For 19 point defects in crystals that contain sulfur, I calculated the distance to the site's neighbours and change in volume per atom with rev-vdW-DF2 as implemented in VASP. The results are collected in the following table.

| crystal | crystal structure | defect | mean distance to neighbours (Å) | change in volume (%) |
|---|---|---|---|---|
| Pb2SeS | P4mm | Sn-doped, cell of 32 atoms | 3.01 | -0.2 |
| Ga2In2Te3S | P3m1 | Cd-doped, cell of 32 atoms | 2.81 | -1.5 |
| Ge2SeS | P2_1/m | 12.5% Sb | 2.75 | 0.8 |
| SnSeS | P3m1 | 20% In | 2.75 | -1.2 |
| MnPS3 | C2/m | Cd-doped, cell of 30 atoms | 2.71 | 2.0 |
| W3MoSe6S2 | P3m1 | 25% Br | 2.70 | 1.4 |
| PtSeS | P3m1 | 8.33% Sb | 2.66 | 0.4 |
| HgPbS2 | R3m | 7.14% As | 2.64 | 0.4 |
| Sc2Ge2S5 | P-3m1 | Zr-doped, cell of 36 atoms | 2.62 | 0.0 |
| SnS2 | P6_3mc | 25% Se | 2.56 | -1.8 |
| TaMoS4 | P-6m2 | As-doped, cell of 24 atoms | 2.56 | 0.0 |
| TiWMoS6 | P3m1 | 4.17% As | 2.55 | -0.4 |
| WMoTe2S2 | P3m1 | As-doped, cell of 24 atoms | 2.54 | 0.2 |
| FeS | P4/nmm | 6.25% Sb | 2.51 | 3.1 |
| Mo4Te7S | P3m1 | 4.76% Cl | 2.49 | -1.1 |
| CrWSe2S2 | P3m1 | As-doped, cell of 24 atoms | 2.44 | -0.1 |
| Mo2Te3S | P3m1 | P-doped, cell of 24 atoms | 2.44 | -0.5 |
| W2TeSe2S | P3m1 | 5.56% P | 2.41 | -0.5 |
| ZnPbS2 | P6_3mc | Ga-doped, cell of 32 atoms | 2.28 | -0.2 |

Within this set, the change in volume per atom and the distance to the site's neighbours vary without any evident connection. In this set, the distance to the site's neighbours is largest for Sn-doped Pb2SeS and smallest for Ga-doped ZnPbS2.